Calculated density, maximum atomic spin moment and Fermi velocity of crystals of space group R-3m

The density, maximum atomic spin moment and Fermi velocity of 7 crystals of space group R-3m are listed in the table below. All values were calculated at the PBE level with VASP.

| crystal | density (g/cm³) | max. spin moment of an atom (μB) | mean Fermi velocity (×10⁵ m/s) |
|---|---|---|---|
| Fe2PI | 6.40 | 2.1 | 1.275 |
| Fe3Co | 8.72 | 1.7 | 2.533 |
| CoNi2Pt | 12.43 | 1.8 | 3.036 |
| CrPd3 | 10.66 | 1.0 | 3.147 |
| TaCrC2 | 10.57 | 1.9 | 3.948 |
| MnW | 13.94 | 1.7 | 4.215 |
| MnCoS2 | 5.05 | 4.0 | 4.319 |

The lowest density is obtained for MnCoS2, with 5.05 g/cm³, and the highest for MnW, with 13.94 g/cm³. A larger maximum atomic spin moment is generally accompanied by a lower density, although the trend is not strict. An exception is found for CoNi2Pt and Fe3Co. The maximum atomic spin moment of CoNi2Pt is larger (1.8 μB against 1.7 μB), yet its density is higher (12.43 g/cm³ against 8.72 g/cm³). Measured volumes are, as a rule, slightly smaller than those calculated with PBE. The calculated densities are accordingly somewhat too low.